Crystals that contain scandium: effective hole mass and volume per atom

The effective hole mass and volume per atom given here for 16 crystals that contain scandium are calculated values (r2SCAN, the unnamed code).

| crystal | structure | hole mass (mₑ) | volume per atom (Å³) |
|---|---|---|---|
| LaScTa2Se8 | Cm | 2.289 | 28.145 |
| ScInS2 | P6_3/mmc | 0.298 | 22.520 |
| LuScTa2O8 | I-4m2 | 1.543 | 13.548 |
| Sc4InBN6 | P3m1 | 0.642 | 13.386 |
| Y3Sc4N7 | R-3m | 0.367 | 12.768 |
| YSc2N3 | C2/m | 0.365 | 12.483 |
| Y2ScGaN4 | R-3m | 0.580 | 12.476 |
| LiScO2 | R-3m | 1.175 | 12.468 |
| LiScO2 | P6_3/mmc | 1.178 | 12.467 |
| YSc4InN6 | Pm | 0.458 | 12.143 |
| ScGa2InO6 | P1 | 4.053 | 11.996 |
| YSc4GaN6 | Cmmm | 0.367 | 11.728 |
| ScTaO4 | Pnc2 | 2.716 | 11.645 |
| Sc2AlIn2N5 | R3m | 0.575 | 11.266 |
| YSc8AlGa2N12 | C2/m | 0.356 | 11.125 |
| ScAlInN3 | P-3m1 | 0.626 | 10.762 |

Of the crystals in the table, ScGa2InO6 has the largest effective hole mass (4.053 mₑ) and ScInS2 the smallest effective hole mass (0.298 mₑ). In this set of crystals, the effective hole mass does not follow the volume per atom in any clear way.

A similar volume per atom does not imply a similar effective hole mass, as seen for YSc4GaN6 (11.728 Å³, 0.367 mₑ) and ScTaO4 (11.645 Å³, 2.716 mₑ). A mean effective hole mass of 2.133 mₑ is found for the 5 crystals that contain oxygen, and one of 0.629 mₑ for the rest.